**Crystals that contain selenium: calculated volume per atom and density**

Calculations with PBEsol in VASP 6.6.1 supply the volume per atom and density of the 9 crystals that contain selenium gathered in the following table. Unlike the other columns, the mean atomic mass comes from the formula, not from the calculations.

\begin{tabular}{lrrr}
\hline
crystal & mean atomic mass (u) & volume per atom (Å³) & density (g/cm³) \\
\hline
PbSe (P6\_3/mmc) & 143.09 & 34.91 & 6.8 \\
MgSe (P6\_3mc) & 51.64 & 26.16 & 3.3 \\
ZnSe2 (rutile) & 74.44 & 21.93 & 5.6 \\
CdSe (P6\_3mc) & 95.69 & 28.28 & 5.6 \\
LaSe (rock salt) & 108.94 & 27.26 & 6.6 \\
Be3CdSe4 (P-43m) & 56.92 & 19.06 & 5.0 \\
MgPb2Se3 (Cmmm) & 112.60 & 30.81 & 6.1 \\
PbSe2 (fluorite) & 121.71 & 28.29 & 7.1 \\
NaScSe2 (P2\_1/m) & 56.47 & 22.55 & 4.2 \\
\hline
\end{tabular}

Crystals with a higher density mostly have a higher mean atomic mass as well. For LaSe, the density of 6.6 g/cm³ exceeds the 6.1 g/cm³ of MgPb2Se3, yet its mean atomic mass is lower, 108.94 u against 112.60 u, contrary to the trend. The lower density of MgPb2Se3 compared with LaSe comes from its larger volume per atom, 30.81 Å³ against 27.26 Å³, which more than offsets its heavier atoms. Averaged over the 3 crystals that contain lead, the density comes to 6.7 g/cm³, while the others average 5.0 g/cm³. With 7.1 g/cm³, PbSe2 has the highest density in the table, and MgSe has the lowest, at 3.3 g/cm³.